**Crystals of space group Pmmn that contain tin: lattice parameter a, density and lattice parameter b**

For 8 crystals of space group Pmmn that contain tin, the table gives the lattice parameter a, density and lattice parameter b as calculated with PBEsol in the unnamed code.

```
crystal    a (Å)  density (g/cm³)   b (Å)
Ag3Sn     4.7693             10.1  5.9191
Ti3Sn     4.7122              6.3  5.6574
Cu3Sn     4.2557              9.3  5.4372
Sn2TeS    4.2423              6.0  6.0792
Ni3Sn     4.2065              9.9  5.2565
CdSnSbI   4.1549              6.7  4.2824
CdSnSbBr  4.0823              6.6  4.2503
CdSnSbCl  3.9897              6.2  4.2822
```

A larger lattice parameter b mostly goes with a larger lattice parameter a in this table. Against this tendency, Sn2TeS has a larger lattice parameter b than Ti3Sn (6.0792 Å against 5.6574 Å) and still a smaller lattice parameter a (4.2423 Å against 4.7122 Å).

Looking at the lattice parameter a column, the largest value belongs to Ag3Sn (4.7693 Å) and the smallest to CdSnSbCl (3.9897 Å). The 3 crystals that contain cadmium have a mean lattice parameter a of 4.0756 Å. For the others, the mean is 4.4372 Å.